The table below lists the elastic constant C11 and minimum optical phonon frequency of 9 crystals of space group Pm-3m. All values were calculated with PET-MAD-S 1.6 using UPET.

| crystal | C11 (GPa) | min. optical phonon at Γ (cm⁻¹) |
|---|---|---|
| Hf4BC3 | 441.92 | 137 |
| YB6 | 441.57 | 68 |
| CaB6 | 380.15 | 172 |
| V4P | 288.90 | −58 |
| Sc3AgN | 204.43 | 136 |
| Y3GaP4 | 188.13 | −117 |
| Sr3CdF8 | 135.71 | 52 |
| ScZn3B | 98.50 | −172 |
| Mg3BiH3 | 80.61 | −502 |

As a rule, though not without exceptions, the crystals with the higher minimum optical phonon frequencies are also those with the higher elastic constants C11. The tendency does not hold for CaB6 and Hf4BC3. Here CaB6 has the higher minimum optical phonon frequency (172 cm⁻¹, against 137 cm⁻¹ for Hf4BC3), but its elastic constant C11, 380.15 GPa, is lower than the 441.92 GPa found for Hf4BC3.

The minimum optical phonon frequency ranges from −502 cm⁻¹ for Mg3BiH3 to 172 cm⁻¹ for CaB6. For Hf4BC3 and Sc3AgN the minimum optical phonon frequency is practically the same, 137 cm⁻¹ against 136 cm⁻¹. The elastic constant C11, however, is 441.92 GPa in the one case and 204.43 GPa in the other. A negative entry in the table of phonon frequencies is to be read as an imaginary frequency. Where one occurs, the structure is not stable in this form.